### Computed density and volume per atom of selected crystals that contain oxygen

The following entries cover 15 crystals that contain oxygen. Their density and volume per atom are calculated values, obtained with PBE in VASP 6.6.1. Mean atomic masses are derived from the formulae, not from the calculations.

| crystal | structure | density (g/cm³) | volume per atom (Å³) | mean atomic mass (u) |
|---|---|---|---|---|
| Hf3Ta2O | Fmmm | 12.3 | 20.56 | 152 |
| Tm3ZrO | Pm-3m | 9.4 | 21.59 | 123 |
| La2O | P-6m2 | 5.9 | 27.41 | 98 |
| Cd4O3 | I4/mmm | 7.6 | 15.51 | 71 |
| Al3BiO | P6/mmm | 4.5 | 22.62 | 61 |
| Nb2SnB2O | I4/mmm | 6.1 | 15.53 | 57 |
| Zn3O | I4/mmm | 6.4 | 13.66 | 53 |
| InCu3O3 | P4mm | 6.4 | 13.13 | 50 |
| SnO2 | P4_2/mnm | 6.6 | 12.61 | 50 |
| Ti3O | I4/mmm | 4.7 | 14.19 | 40 |
| HfSi2O6 | C222 | 3.5 | 17.20 | 37 |
| Mg2SnO3 | R-3m | 5.1 | 11.75 | 36 |
| CaAlO4 | P-43m | 2.2 | 16.49 | 22 |
| MgO | P-1 | 2.9 | 11.38 | 20 |
| B5O | P1 | 2.2 | 8.96 | 12 |

The volume per atom ranges from 8.96 Å³ for B5O to 27.41 Å³ for La2O. On the whole, the volume per atom is larger where the mean atomic mass is higher. Compared with CaAlO4, InCu3O3 has the higher mean atomic mass (50 u against 22 u) and yet the smaller volume per atom (13.13 Å³ against 16.49 Å³).